For 16 crystals that contain rhodium we calculated the density of states near the Fermi level, formation energy and volume per atom with r2SCAN in the unnamed plane-wave code, and the results are in the table below.

```
crystal   structure  DOS within 0.2 eV of the Fermi level (states/eV per atom)  formation energy (eV/atom)  volume per atom (Å³)
MnCoRhGe      F-43m                                                      0.267                     −0.4330                 12.80
Ta6RhIr        Pm-3                                                      0.368                     −0.4466                 16.96
NbCuRhRu       P4mm                                                      0.394                     −0.2556                 14.22
LaRh3B2      P6/mmm                                                      0.471                     −0.7199                 13.65
RhTe2     CdI2 type                                                      0.523                     −0.4343                 24.74
Al3Ni2Rh      P-3m1                                                      0.540                     −0.7986                 12.34
VRh3       P6_3/mmc                                                      0.587                     −0.4246                 13.41
TiAlCoRh       P4mm                                                      0.598                     −0.7257                 13.11
Ag6RhIr       P-6m2                                                      0.776                      0.3315                 16.38
NbRh         P4/mmm                                                      0.781                     −0.4539                 15.63
Rh2B           Pnnm                                                      0.787                     −0.2962                 11.93
AgRhIr2        P3m1                                                      0.942                      0.1539                 14.76
RhIrW6         Pm-3                                                      0.946                      0.0382                 15.48
VRh8         I4/mmm                                                      1.029                     −0.1917                 13.60
CuRh           Pmmn                                                      1.250                      0.0624                 12.81
PtRh3        I4/mmm                                                      1.431                     −0.0235                 14.10
```

We see no clear connection between the formation energy and the volume per atom here. Calculations like these don't tell us whether all of these crystals can actually be made, and some of them exist only on paper.